# Computed mean nearest-neighbour distance, Young's modulus, Debye temperature and longitudinal speed of sound for crystals that contain nickel

I computed the mean nearest-neighbour distance, Young's modulus, Debye temperature and longitudinal speed of sound of 11 crystals that contain nickel at the r2SCAN level with the unnamed plane-wave code, and the table below summarizes the values.

```json
[
  {"crystal": "TiNiSi (half-Heusler)", "mean nearest-neighbour distance (Å)": 2.40, "Young's modulus (GPa)": 261.33, "elastic Debye temperature (K)": 609.9, "longitudinal speed of sound (km/s)": 7.69},
  {"crystal": "NbV5Ni2 (P-4m2)", "mean nearest-neighbour distance (Å)": 2.41, "Young's modulus (GPa)": 251.36, "elastic Debye temperature (K)": 511.3, "longitudinal speed of sound (km/s)": 6.77},
  {"crystal": "Al2NiS4 (C2/m)", "mean nearest-neighbour distance (Å)": 2.36, "Young's modulus (GPa)": 110.60, "elastic Debye temperature (K)": 459.8, "longitudinal speed of sound (km/s)": 6.48},
  {"crystal": "VNi4Mo (Pmmm)", "mean nearest-neighbour distance (Å)": 2.49, "Young's modulus (GPa)": 257.72, "elastic Debye temperature (K)": 481.6, "longitudinal speed of sound (km/s)": 6.40},
  {"crystal": "La2MnNiO6 (R-3)", "mean nearest-neighbour distance (Å)": 2.02, "Young's modulus (GPa)": 199.91, "elastic Debye temperature (K)": 485.1, "longitudinal speed of sound (km/s)": 6.36},
  {"crystal": "Nb5VNi2 (P-4m2)", "mean nearest-neighbour distance (Å)": 2.56, "Young's modulus (GPa)": 220.61, "elastic Debye temperature (K)": 421.8, "longitudinal speed of sound (km/s)": 6.04},
  {"crystal": "Ti2Ni3S2 (R-3m)", "mean nearest-neighbour distance (Å)": 2.28, "Young's modulus (GPa)": 153.42, "elastic Debye temperature (K)": 439.7, "longitudinal speed of sound (km/s)": 6.01},
  {"crystal": "Ti2NiPtGe2 (P-4m2)", "mean nearest-neighbour distance (Å)": 2.48, "Young's modulus (GPa)": 202.92, "elastic Debye temperature (K)": 400.2, "longitudinal speed of sound (km/s)": 5.62},
  {"crystal": "Ta8Ni3Pt (P422)", "mean nearest-neighbour distance (Å)": 2.56, "Young's modulus (GPa)": 270.65, "elastic Debye temperature (K)": 338.7, "longitudinal speed of sound (km/s)": 4.87},
  {"crystal": "Ni2CuSn3 (R-3c)", "mean nearest-neighbour distance (Å)": 2.54, "Young's modulus (GPa)": 128.01, "elastic Debye temperature (K)": 307.1, "longitudinal speed of sound (km/s)": 4.59},
  {"crystal": "NiAgSn2 (P-3m1)", "mean nearest-neighbour distance (Å)": 2.63, "Young's modulus (GPa)": 97.80, "elastic Debye temperature (K)": 257.9, "longitudinal speed of sound (km/s)": 4.04}
]
```

There is a general tendency for the mean nearest-neighbour distance to be smaller when the Debye temperature is higher. For NbV5Ni2 and Ti2Ni3S2, the trend is reversed: NbV5Ni2 has the higher Debye temperature of the two (511.3 K and 439.7 K), but the mean nearest-neighbour distance of NbV5Ni2 (2.41 Å) is larger than that of Ti2Ni3S2 (2.28 Å). Of the crystals in the table, NiAgSn2 has the largest mean nearest-neighbour distance (2.63 Å) and La2MnNiO6 the smallest (2.02 Å).